The table below lists the formation energy, mean nearest-neighbour distance, density of states near the Fermi level and density of 9 crystals that contain thorium, as calculated with MS2 in VASP.

```
crystal            formation energy (eV/atom)  mean nearest-neighbour distance (Å)  DOS within 0.2 eV of the Fermi level (states/eV per atom)  density (g/cm³)
ThRu2Si2 (I4/mmm)                     -0.8339                                2.550                                                      0.467             9.64
ThCu2H2 (P6/mmm)                      -0.2649                                2.052                                                      0.471            10.09
ThRu2Sn2 (I4/mmm)                     -0.3662                                2.738                                                      0.462            10.58
ThNi2H2 (P6/mmm)                      -0.3636                                1.891                                                      0.568            10.60
ThGa2Ru2 (I4/mmm)                     -0.5150                                2.591                                                      0.416            10.74
ThRu2Ge2 (I4/mmm)                     -0.7343                                2.599                                                      0.452            10.76
ThCo2H2 (P6/mmm)                      -0.2502                                1.942                                                      0.648            10.79
ThPd2H2 (P6/mmm)                      -0.4918                                1.967                                                      0.429            11.20
ThRu2Pb2 (I4/mmm)                      0.1069                                2.784                                                      0.494            12.72
```

The highest density of states near the Fermi level in the table is found for ThCo2H2, at 0.648 states/eV per atom, and the lowest density of states near the Fermi level for ThGa2Ru2, at 0.416 states/eV per atom. Crystals with a higher formation energy are generally found to have a higher density of states near the Fermi level as well, although the trend is not followed in every case. An exception to this is found in ThPd2H2 and ThRu2Si2. The formation energy of ThPd2H2 is higher (-0.4918 eV/atom against -0.8339 eV/atom), yet its density of states near the Fermi level is lower, at 0.429 states/eV per atom compared with 0.467 states/eV per atom. Averaged over the 4 crystals that contain hydrogen, the density of states near the Fermi level comes to 0.529 states/eV per atom, against 0.458 states/eV per atom for the crystals that do not.